Results for point defects in crystals that contain tin: defect formation energy and maximum gap near the Fermi level

Here we collect defect formation energy and maximum gap near the Fermi level of 18 point defects in crystals that contain tin, each value calculated with rev-vdW-DF2 using VASP 6.6.1.

| crystal | crystal structure | defect | defect formation energy (eV) | max. gap near the Fermi level (eV) |
|---|---|---|---|---|
| BaSnF4 | P4/nmm | F vacancy (next to 1 Sn), cell of 23 atoms | 5.29 | 2.99 |
| MgSn3O4 | Pmm2 | Mg-on-Sn antisite (site 2 of 2), cell of 32 atoms | -1.98 | 0.98 |
| Sn2SeS3 | Cm | S-on-Se antisite (site 2 of 2), cell of 24 atoms | -0.30 | 0.96 |
| ZnSnSeS | R3m | Se-on-S antisite, cell of 28 atoms | 0.38 | 0.78 |
| Sn4SeS7 | Cm | Se-on-Sn antisite (site 3 of 4), cell of 24 atoms | 2.07 | 0.77 |
| Mg2CdSnO4 | Pm | O vacancy (next to 2 Cd, 1 Mg and 1 Sn), cell of 31 atoms | 3.80 | 0.74 |
| HfSnS4 | P3m1 | Sn vacancy, cell of 23 atoms | 3.57 | 0.65 |
| Al2CdSnO6 | P-3m1 | Li interstitial, cell of 31 atoms | -2.62 | 0.60 |
| Ge2SnTe2Se | P3m1 | Ge vacancy (next to 3 Se and 3 Te), cell of 23 atoms | 0.72 | 0.55 |
| SnSeS | P3m1 | S-on-Sn antisite (site 3 of 4), cell of 36 atoms | 1.80 | 0.50 |
| ZrHfSn2Se4S4 | P3m1 | O interstitial, cell of 37 atoms | -1.30 | 0.46 |
| PtSnSe2S2 | P3m1 | O interstitial, cell of 25 atoms | -0.95 | 0.39 |
| SnBiSbTe4 | R3m | Te vacancy (next to 3 Bi), cell of 27 atoms | 1.59 | 0.32 |
| PtSnS4 | P3m1 | Pt vacancy, cell of 23 atoms | 3.67 | 0.29 |
| HfSnSe4 | P-3m1 | Sn vacancy, cell of 23 atoms | 2.66 | 0.27 |
| GeSnO2 | P4/nmm | O vacancy (next to 4 Ge), cell of 31 atoms | 4.19 | 0.26 |
| PtSnSe3S | Pm | O interstitial, cell of 25 atoms | -0.87 | 0.26 |
| SnSb2Te4 | R-3m | Te vacancy (3-fold site), cell of 27 atoms | 1.65 | 0.21 |

Comparing the defect formation energy with the maximum gap near the Fermi level across the table reveals no clear pattern. The maximum gap near the Fermi level spans from 0.21 eV for the Te vacancy in SnSb2Te4 to 2.99 eV for the F vacancy in BaSnF4.

Defect energies refer to neutral defects, with atoms exchanged with the pure elements.